Using VASP with PBE, we obtained the lattice parameter a and density of 19 crystals with the zinc-blende structure, listed in the table below. Mean atomic masses are taken from the formulas and do not depend on the calculations.

| crystal | a (Å) | mean atomic mass (u) | density (g/cm³) |
|---|---|---|---|
| NaF | 5.12 | 21 | 2.08 |
| ScS | 5.76 | 39 | 2.67 |
| BC | 3.79 | 11 | 2.79 |
| ZnS | 5.45 | 49 | 4.00 |
| CuP | 5.21 | 47 | 4.45 |
| BaTl | 7.93 | 171 | 4.55 |
| CdS | 5.94 | 72 | 4.58 |
| GaCd | 6.26 | 91 | 4.93 |
| GaO | 4.87 | 43 | 4.94 |
| AgI | 6.62 | 117 | 5.37 |
| MoSn | 6.17 | 107 | 6.08 |
| NbMn | 5.44 | 74 | 6.11 |
| HfSi | 6.05 | 103 | 6.18 |
| AlHg | 6.13 | 114 | 6.56 |
| NbH | 4.45 | 47 | 7.09 |
| HgS | 6.00 | 116 | 7.15 |
| TbW | 6.37 | 171 | 8.80 |
| PbC | 5.34 | 110 | 9.55 |
| TaH | 4.42 | 91 | 13.99 |

The lattice parameter a spans from 3.79 Å for BC to 7.93 Å for BaTl. In most pairs of crystals, the one with the higher mean atomic mass also has the larger lattice parameter a. Compare TaH and ScS: the mean atomic mass is 91 u for TaH and 39 u for ScS, while the lattice parameter a is 4.42 Å and 5.76 Å. Against the tendency, the lattice parameter a of TaH is smaller. Likewise, HgS has a higher mean atomic mass than GaCd (116 u against 91 u), and still its lattice parameter a is smaller: 6.00 Å for HgS, 6.26 Å for GaCd. The series ZnS 5.45 Å, CdS 5.94 Å, HgS 6.00 Å replaces one element by the next heavier one in its group. The lattice parameter a grows each time.